I calculated the minimum direct gaps of 9 crystals that contain aluminium with B3LYP, using PySCF 2.15.1, and collected the results in the following table. Before these calculations, all structures had been relaxed with PBE. The mean atomic mass followed from the formula and was therefore not one of the calculated results.

```
crystal,structure,mean atomic mass (u),minimum direct gap (eV)
ScAl3N4,P-43m,22.74,5.45
AlInSbAs,R3m,84.62,0.85
Al4BiP3,Amm2,51.23,1.20
AlB2SbP2,P3m1,38.72,1.79
AlGaBi2,P-4m2,128.67,0.48
AlIn3AsP3,R3m,67.41,1.79
AlGa2SbP2,P3m1,58.36,0.70
Al2AsP,P3m1,39.96,3.22
Al4SbP3,Amm2,40.33,1.86
```

I found that a larger minimum direct gap usually went together with a lower mean atomic mass. The trend was broken by AlIn3AsP3 and Al4BiP3: although the minimum direct gap of AlIn3AsP3 (1.79 eV) was larger than that of Al4BiP3 (1.20 eV), its mean atomic mass (67.41 u) was higher than that of Al4BiP3 (51.23 u). At the top end, the minimum direct gap of ScAl3N4 was 5.45 eV. At the bottom end was AlGaBi2, with a minimum direct gap of 0.48 eV.

It should be kept in mind that calculations of this kind cannot tell whether every one of these crystals can be made. Some have only been proposed on paper.